# Computed effective electron mass and effective hole mass for crystals that contain silicon

Using GPAW at the PBE level, we calculated the effective electron mass and effective hole mass of 10 crystals that contain silicon. The table summarizes the results. Before the calculations, each crystal structure was relaxed with r2SCAN. Mean atomic masses follow from the composition and are not outputs of the calculations.

| crystal | electron mass (mₑ) | hole mass (mₑ) | mean atomic mass (u) |
|---|---|---|---|
| ZnInSiN3 (Cc) | 0.2 | 0.82 | 42 |
| SiGeSnN4 (P2_1/m) | 0.3 | 1.60 | 39 |
| Si3Ge (P3m1) | 0.3 | 0.21 | 39 |
| LuYSi2O7 (C2) | 0.5 | 2.52 | 39 |
| Hf2SiGeO8 (Cmm2) | 0.7 | 2.11 | 49 |
| HfSi2C3 (P3m1) | 0.8 | 0.32 | 45 |
| ZrSi2GeO8 (C2/m) | 0.9 | 1.53 | 29 |
| TiSi2C3 (P3m1) | 1.0 | 0.51 | 23 |
| Si3GeO8 (P3) | 1.4 | 1.80 | 24 |
| Si3CO8 (P3) | 3.7 | 1.69 | 19 |

At the extremes of effective electron mass lie Si3CO8, with 3.7 mₑ, and ZnInSiN3, with 0.2 mₑ. In most cases, the mean atomic mass is lower where the effective electron mass is larger. HfSi2C3 departs from this trend: its effective electron mass of 0.8 mₑ exceeds the 0.3 mₑ of SiGeSnN4, yet its mean atomic mass of 45 u is higher than the 39 u of SiGeSnN4. A further exception is Hf2SiGeO8: its effective electron mass is larger than that of Si3Ge (0.7 mₑ against 0.3 mₑ), yet its mean atomic mass is higher (49 u against 39 u).